# Point defects in crystals that contain sulfur compared by maximum shift of a host atom and gap between filled and empty levels

VASP calculations at the r2SCAN level gave the maximum shift of a host atom and gap between filled and empty levels of the 10 point defects in crystals that contain sulfur listed here.

```
crystal,crystal structure,defect,max. shift of a host atom (Å),gap between filled and empty levels (eV)
Sn3Se2S4,–,"Se-on-Sn antisite (next to 5 S and 1 Se), sheet, cell of 27 atoms",0.03,1.45
MgS,wurtzite,"H interstitial, cell of 37 atoms",0.04,2.22
PdS,P4_2/m,"Pd vacancy (site 2 of 3), cell of 31 atoms",0.05,0.00
ZrSiS,P4/nmm,"S-on-Si antisite, cell of 24 atoms",0.08,0.00
Ba2ZrTe2S2,I4/mmm,"He interstitial, cell of 36 atoms",0.10,0.29
Hg2SeS,P3m1,"Hg vacancy (next to 3 S and 1 Se), cell of 35 atoms",0.25,0.00
PbS,rock salt,"Li interstitial, cell of 33 atoms",0.32,0.00
TiSn3SeS7,Cm,"Sn vacancy (next to 6 S), cell of 23 atoms",0.95,1.04
SiS2,I-42d,"S interstitial, cell of 25 atoms",0.99,2.64
Cd3Hg3Se5S,P3m1,"S interstitial, cell of 37 atoms",1.42,0.02
```

The maximum shift of a host atom ranges from 0.03 Å for the Se-on-Sn antisite in Sn3Se2S4 to 1.42 Å for the S interstitial in Cd3Hg3Se5S. The maximum shift of a host atom does not follow the gap between filled and empty levels in any clear way here.